For this table we took 12 tin-doped crystals that contain oxygen and ran PET-OMat-S+D3(BJ) calculations in UPET to get their distance to the site's neighbours and change in volume per atom.

| crystal | crystal structure | defect | mean distance to neighbours (Å) | change in volume (%) |
|---|---|---|---|---|
| PbO2 | Pa-3 | Sn-doped, cell of 48 atoms | 2.114 | -1.041 |
| BiIO | P4/nmm | Sn-doped, cell of 24 atoms | 2.324 | -0.715 |
| CaGe2O5 | Pbam | Sn-doped, cell of 32 atoms | 2.056 | 2.729 |
| LiNbO3 | R3c | Sn-doped, cell of 40 atoms | 2.070 | 1.476 |
| LuAl2BiO6 | R3 | Sn-doped, cell of 40 atoms | 2.296 | -0.330 |
| MgGaInO4 | R3m | Sn-doped, cell of 28 atoms | 2.156 | 1.053 |
| Al3GaO6 | R3 | Sn-doped, cell of 40 atoms | 2.071 | 1.213 |
| InCuO2 | R-3m | Sn-doped, cell of 28 atoms | 2.121 | 0.104 |
| Rb3As5O9 | P31m | Sn-doped, cell of 34 atoms | 2.111 | 5.163 |
| AlGa3O6 | R3 | Sn-doped, cell of 40 atoms | 2.074 | 2.576 |
| AlCuO2 | P6_3/mmc | Sn-doped, cell of 32 atoms | 2.053 | 4.724 |
| ScNbO4 | P2/c | Sn-doped, cell of 48 atoms | 2.085 | 0.376 |

On the whole, change in volume per atom and distance to the site's neighbours pulled in opposite directions here. Where the change in volume per atom was larger, the distance to the site's neighbours was mostly smaller. An exception we marked was Sn-doped Rb3As5O9. Its change in volume per atom of 5.163 % was larger than the 1.476 % of Sn-doped LiNbO3, but its distance to the site's neighbours of 2.111 Å came out larger than the 2.070 Å of Sn-doped LiNbO3. Sn-doped LuAl2BiO6 and Sn-doped PbO2 broke the pattern too: Sn-doped LuAl2BiO6 had the larger change in volume per atom, -0.330 % against -1.041 %, yet its distance to the site's neighbours was larger, 2.296 Å against 2.114 Å. For change in volume per atom, the range ran from -1.041 % for Sn-doped PbO2 up to 5.163 % for Sn-doped Rb3As5O9.